My calculations with r2SCAN in the unnamed code gave the net spin moments per atom of the 12 crystals that contain hydrogen shown in the table. The mean atomic mass in the table is not a result of my calculations. It follows directly from the formula of each crystal.

```
crystal                mean atomic mass (u)  net moment per atom (μB)
CrH2 (fluorite)                        18.0                       1.1
MnHO2 (Pmn2_1)                         22.0                       1.0
Ba2Fe2H2Se2O (I4/mmm)                  62.5                       0.9
KPrH2 (P-3m1)                          45.5                       0.8
KErH2 (P-3m1)                          52.1                       0.8
CrHO2 (Pnma)                           21.3                       0.8
CoH (rock salt)                        30.0                       0.7
FeNiH4 (Cmmm)                          19.8                       0.5
CePrH6 (P4/mmm)                        35.9                       0.4
KErZnH6 (P3m1)                         30.9                       0.3
PrYH6 (P4/mmm)                         29.5                       0.3
CoPtH6 (R-3)                           32.5                       0.1
```

Of all the crystals in the table, CrH2 has the largest net spin moment per atom (1.1 μB) and CoPtH6 the smallest (0.1 μB). Comparing the net spin moment per atom with the mean atomic mass, I did not see a consistent pattern in these crystals. If I only take the 3 crystals that contain oxygen, the mean net spin moment per atom is 0.9 μB. The other crystals give a mean of 0.6 μB.